This table lists 12 films with (11-20) faces with their work function and mean nearest-neighbour distance. All values were calculated with PBEsol in VASP.

```
crystal	crystal structure	film	work function (eV)	mean nearest-neighbour distance (Å)
HfSiC2(11-20)	P3m1	5.0 Å	3.8	1.94
Re(11-20)	hcp	12.4 Å	4.6	2.61
Pd2PtBi3(11-20)	R-3c	7.4 Å	4.3	2.76
Sr3Ca2Si10(11-20)	–	10 Å, Ca at the surface	4.0	2.66
Sb(11-20)	R-3m	15.1 Å	4.4	2.86
Ag(11-20)	hcp	4.3 Å	4.4	2.77
CaSi2(11-20)	CdI2 type	5.8 Å	4.1	2.64
Al2GaNi2(11-20)	P3m1	8.0 Å	4.8	2.39
ZrMoN2(11-20)	P-6m2	8.9 Å	3.8	2.10
VWCN(11-20)	R3m	4.5 Å	4.7	1.99
B2SbAs(11-20)	R3m	5.3 Å	5.3	2.07
HfB2(11-20)	P6/mmm	7.8 Å	4.3	2.00
```

No clear connection between work function and mean nearest-neighbour distance can be seen in these data.